Calculated gap between filled and empty levels and maximum atomic spin moment for sulfur-doped crystals that contain oxygen

This section reports calculated gap between filled and empty levels and maximum atomic spin moment for 8 sulfur-doped crystals that contain oxygen. All values come from PBEsol calculations carried out in VASP.

| crystal | crystal structure | defect | gap between filled and empty levels (eV) | max. spin moment of an atom (μB) |
|---|---|---|---|---|
| NaCrO2 | R-3m | S-doped, cell of 28 atoms | 1.139 | 2.8 |
| NiO | R-3m | S-doped, cell of 28 atoms | 0.437 | 1.3 |
| MgVO3 | Cmcm | S-doped, cell of 40 atoms | 0.509 | 1.0 |
| CaH12I2O6 | P321 | S-doped, cell of 42 atoms | 0.452 | 0.4 |
| YClO | P4/nmm | S-doped, −1.5% biaxial strain in the (001) plane, cell of 24 atoms | 0.200 | 0.4 |
| LiBrO4 | – | S-doped, sheet, cell of 24 atoms | 0.225 | 0.2 |
| Cs6Cl4O | R-3c | S-doped, cell of 44 atoms | 0.000 | 0.2 |
| Na6BrClO2 | Fm-3m | S-doped, cell of 40 atoms | 0.000 | 0.1 |

The 3 crystals that contain chlorine have a mean gap between filled and empty levels of 0.067 eV, against 0.552 eV for the rest. There is a general tendency for the gap between filled and empty levels to be larger where the maximum atomic spin moment is larger, although the pattern is not strict. An exception is S-doped NiO compared with S-doped MgVO3: although the maximum atomic spin moment of S-doped NiO is larger (1.3 μB against 1.0 μB), its gap between filled and empty levels is smaller (0.437 eV against 0.509 eV).